Bulk modulus, Young's modulus and density of crystals that contain oxygen

Below are 9 crystals that contain oxygen. Their bulk modulus, Young's modulus and density come from calculations with rigid-ion Morse in LAMMPS 22 Jul 2025.

```json
[
  {"crystal": "Li2MgGeO4", "structure": "C2/m", "bulk modulus (GPa)": 135.4, "Young's modulus (GPa)": 158, "density (g/cm³)": 4.079},
  {"crystal": "MgSc3ZnAlO8", "structure": "R3m", "bulk modulus (GPa)": 173.6, "Young's modulus (GPa)": 198, "density (g/cm³)": 3.969},
  {"crystal": "NiO", "structure": "rock salt", "bulk modulus (GPa)": 193.4, "Young's modulus (GPa)": 290, "density (g/cm³)": 6.746},
  {"crystal": "ZrSiGeSnO8", "structure": "P-1", "bulk modulus (GPa)": 255.4, "Young's modulus (GPa)": 336, "density (g/cm³)": 5.761},
  {"crystal": "ZrSiO4", "structure": "F-43m", "bulk modulus (GPa)": 106.2, "Young's modulus (GPa)": 51, "density (g/cm³)": 2.081},
  {"crystal": "Mg3MnO4", "structure": "C2/m", "bulk modulus (GPa)": 156.5, "Young's modulus (GPa)": 234, "density (g/cm³)": 4.035},
  {"crystal": "Mg2Zr3TiO10", "structure": "Cm", "bulk modulus (GPa)": 161.1, "Young's modulus (GPa)": 187, "density (g/cm³)": 4.139},
  {"crystal": "SiGe2SnO8", "structure": "C2/c", "bulk modulus (GPa)": 271.3, "Young's modulus (GPa)": 366, "density (g/cm³)": 5.978},
  {"crystal": "MgTiO3", "structure": "C2/m", "bulk modulus (GPa)": 138.4, "Young's modulus (GPa)": 103, "density (g/cm³)": 3.497}
]
```

Of all the crystals, NiO has the highest density (6.746 g/cm³). ZrSiO4 has the lowest density (2.081 g/cm³). There is a trend in the table. Crystals with a higher Young's modulus tend to have a higher density. The trend does not hold for MgSc3ZnAlO8 and Li2MgGeO4. MgSc3ZnAlO8 has a Young's modulus of 198 GPa and Li2MgGeO4 one of 158 GPa. Still, the density of MgSc3ZnAlO8 is lower: 3.969 g/cm³ against 4.079 g/cm³.

These results say nothing about whether the crystals can be made. Some of them exist only on paper.